Calculated work function, mean nearest-neighbour distance and surface energy of films with (001) faces

This table covers 7 films with (001) faces. For each one it gives the work function, mean nearest-neighbour distance and surface energy. We calculated these with LDA, using SIESTA 5.4.2.

```
crystal         crystal structure    film  work function (eV)  mean nearest-neighbour distance (Å)  surface energy (J/m²)
BaSi(001)                    Cmcm  16.4 Å                 2.2                                2.863                  0.750
LiZn(001)                   Fd-3m   4.5 Å                 2.8                                2.609                  1.293
Ti2NbN3(001)               I4/mmm  19.2 Å                 3.4                                2.075                  1.924
Zn2Ni3Sn2(001)               C2/m  14.1 Å                 4.2                                2.412                  1.768
TaW2(001)                    Fmmm  20.2 Å                 4.7                                2.701                  3.779
Ru(001)                       fcc   3.7 Å                 4.8                                2.496                  3.699
MnAu2(001)                 I4/mmm   4.3 Å                 4.8                                2.728                  2.007
```

There is a trend in the table. Crystals with a larger work function tend to have a higher surface energy. An exception is MnAu2(001). Its work function is larger than that of TaW2(001), at 4.8 eV against 4.7 eV. Its surface energy is lower, though, at 2.007 J/m² against 3.779 J/m².